Table of minimum direct gap and electron affinity for films with (11-20) faces

For 11 films with (11-20) faces, we calculated the minimum direct gap and electron affinity with PBE+D3(BJ), running CP2K. Here is what came out. The crystal structures were relaxed beforehand with PBE.

```
crystal           crystal structure             film  minimum direct gap (eV)  electron affinity (eV)
AlInO3(11-20)                   R3c            7.8 Å                     1.67                    5.00
GeSn4C3(11-20)                  R3m            7.5 Å                     0.48                    4.26
In4CdAs4S(11-20)                R3m            8.7 Å                     0.89                    4.17
MgZn2O3(11-20)                 P3m1            8.2 Å                     1.67                    4.06
ZnCdSe2(11-20)                 P3m1            6.3 Å                     1.91                    3.98
InAs(11-20)                wurtzite            8.7 Å                     1.04                    3.96
ZnHgSe2(11-20)                 P3m1            4.2 Å                     1.98                    3.89
Al3As2P(11-20)                 P3m1            4.0 Å                     2.22                    3.84
LiAlS2(11-20)                   R3m            7.6 Å                     2.57                    3.67
LiCl(11-20)                wurtzite           13.7 Å                     5.83                    1.91
SnC(11-20)                 wurtzite  3.6 Å, H-capped                     4.17                    1.64
```

Where the minimum direct gap is larger, the electron affinity is usually smaller. Compare AlInO3(11-20) with In4CdAs4S(11-20). The minimum direct gap is larger for AlInO3(11-20) (1.67 eV against 0.89 eV), but the electron affinity of AlInO3(11-20) is larger (5.00 eV against 4.17 eV). If we take only the 3 crystals that contain indium, their mean minimum direct gap is 1.20 eV, while the rest of the table averages 2.60 eV. The minimum direct gap is largest for LiCl(11-20) and smallest for GeSn4C3(11-20), with values of 5.83 eV and 0.48 eV.